Calculations with vdW-DF-C09 in SIESTA gave the band gaps of 9 crystals that contain germanium, which are listed here. The geometries used here had been relaxed with rev-vdW-DF2. The mean atomic mass in the table is taken from the chemical formula, not from the calculations.

| crystal | structure | band gap (eV) | mean atomic mass (u) |
|---|---|---|---|
| MgGeO2 | Amm2 | 1.02 | 32 |
| GeSe | R3m | 0.48 | 76 |
| AlGe2SbSe5 | P3m1 | 0.32 | 77 |
| Ge3Sn4Pb4C5 | P3m1 | 0.00 | 99 |
| GeSnTeSe | Pmn2_1 | 0.22 | 99 |
| GaGe2SbTe5 | P3m1 | 0.00 | 108 |
| CuGeSb2Te5 | P3m1 | 0.00 | 113 |
| GeSb2Te4 | R3m | 0.23 | 118 |
| GeBi2Te3Se | R3m | 0.00 | 136 |

Across the table, the mean atomic mass generally falls as the band gap rises. The tendency does not hold for GeSb2Te4 and Ge3Sn4Pb4C5. Although GeSb2Te4 has the larger band gap, 0.23 eV compared with 0.00 eV, its mean atomic mass of 118 u is higher than the 99 u of Ge3Sn4Pb4C5. For the 5 crystals that contain tellurium, the mean band gap is 0.09 eV. For the remaining crystals it is 0.46 eV.